# Crystals of space group P-4m2: density and band gap

Using the unnamed code with PBEsol, we calculated the density and band gap of 11 crystals of space group P-4m2. The results are tabulated here.

```
crystal     density (g/cm³)  band gap (eV)
CuInS2                 4.85            0.0
B2AsN                  4.88            0.0
AlAgSe2                5.05            0.7
Cd2TeS                 5.47            0.4
ZnSnAs2                5.55            0.0
ZnNiO2                 5.76            0.0
Ti2Co2SbAs             7.42            1.2
Ni2BiBr                8.06            0.0
NbIr2Mo5              12.96            0.0
TaIr2Mo5              14.13            0.0
Au8GePb3              15.33            0.0
```

We see no systematic dependence of band gap on density here. With PBEsol, calculated band gaps tend to fall below measured values.